For 10 crystals that contain cobalt, I calculated the formation energy, density and volume per atom with PBEsol in VASP 6.6.1. The results are in the table below. Unlike the other columns, the mean atomic mass is taken from the formula rather than from the calculations.

```json
[
  {"crystal": "CoPtMo2", "structure": "P3m1", "mean atomic mass (u)": 111, "formation energy (eV/atom)": 0.0875, "density (g/cm³)": 13.140, "volume per atom (Å³)": 14.088},
  {"crystal": "TaCo4W", "structure": "P-6m2", "mean atomic mass (u)": 100, "formation energy (eV/atom)": -0.1501, "density (g/cm³)": 13.986, "volume per atom (Å³)": 11.883},
  {"crystal": "CoNi2PtGe4", "structure": "Pm", "mean atomic mass (u)": 83, "formation energy (eV/atom)": -0.4056, "density (g/cm³)": 9.983, "volume per atom (Å³)": 13.762},
  {"crystal": "CoNiSi4", "structure": "I4_1/amd", "mean atomic mass (u)": 38, "formation energy (eV/atom)": -0.5614, "density (g/cm³)": 5.037, "volume per atom (Å³)": 12.636},
  {"crystal": "Co2NiSiGe", "structure": "P3m1", "mean atomic mass (u)": 55, "formation energy (eV/atom)": -0.3762, "density (g/cm³)": 7.705, "volume per atom (Å³)": 11.951},
  {"crystal": "CaCo2O4", "structure": "spinel", "mean atomic mass (u)": 32, "formation energy (eV/atom)": -1.6530, "density (g/cm³)": 5.000, "volume per atom (Å³)": 10.530},
  {"crystal": "FeCoNi", "structure": "Amm2", "mean atomic mass (u)": 58, "formation energy (eV/atom)": 0.0337, "density (g/cm³)": 9.028, "volume per atom (Å³)": 10.636},
  {"crystal": "ZrCo5RuGe6", "structure": "Cmm2", "mean atomic mass (u)": 71, "formation energy (eV/atom)": -0.3968, "density (g/cm³)": 8.938, "volume per atom (Å³)": 13.187},
  {"crystal": "CoNi2Cu2", "structure": "R-3m", "mean atomic mass (u)": 61, "formation energy (eV/atom)": 0.0136, "density (g/cm³)": 9.391, "volume per atom (Å³)": 10.730},
  {"crystal": "Co2SO", "structure": "P-6m2", "mean atomic mass (u)": 41, "formation energy (eV/atom)": -0.4795, "density (g/cm³)": 6.885, "volume per atom (Å³)": 10.005}
]
```

Of the crystals in the table, TaCo4W has the highest density, at 13.986 g/cm³, and CaCo2O4 has the lowest density, at 5.000 g/cm³. Crystals with a higher mean atomic mass tend, on the whole, to have a higher density as well. This does not hold for CoPtMo2 and TaCo4W. The mean atomic mass of CoPtMo2 is higher, at 111 u against 100 u, but its density is lower, at 13.140 g/cm³ against 13.986 g/cm³. Although the atoms of CoPtMo2 are heavier, it is the less dense of the two. Its volume per atom of 14.088 Å³, compared with 11.883 Å³ for TaCo4W, more than offsets the extra mass.